The table lists the maximum shift of a host atom, outward shift of the neighbours and defect formation energy of 8 point defects in crystals that contain cobalt. All values were calculated with PET-OMat-S in UPET 0.3.1.

```
crystal    crystal structure                                             defect  max. shift of a host atom (Å)  mean outward shift of neighbours (Å)  defect formation energy (eV)
HfCoNiSi2              I-4m2                       Co vacancy, cell of 24 atoms                           0.18                                -0.182                         1.133
CoNi3Si8                Pmmm         Ni vacancy (site 1 of 2), cell of 23 atoms                           0.17                                -0.138                         2.349
AlCo                    R-3m                Co-on-Al antisite, cell of 32 atoms                           0.09                                -0.047                         0.028
AlCoNi                  P3m1                       Al vacancy, cell of 26 atoms                           0.07                                -0.026                         1.385
KIn9Co2               P6/mmm                       Co vacancy, cell of 23 atoms                           0.14                                 0.006                         0.383
LiCo2               P6_3/mmc  Li-on-Co antisite (site 1 of 2), cell of 36 atoms                           0.08                                 0.061                         0.669
VCoSb           half-Heusler                 Co-on-V antisite, cell of 24 atoms                           0.08                                 0.078                         0.743
CoTe2                   Pnnm                       Te vacancy, cell of 23 atoms                           0.26                                 0.216                         1.245
```

The table showed no evident trend linking the defect formation energy to the maximum shift of a host atom.

The defects were neutral, and their energies are for atoms exchanged with the pure elements.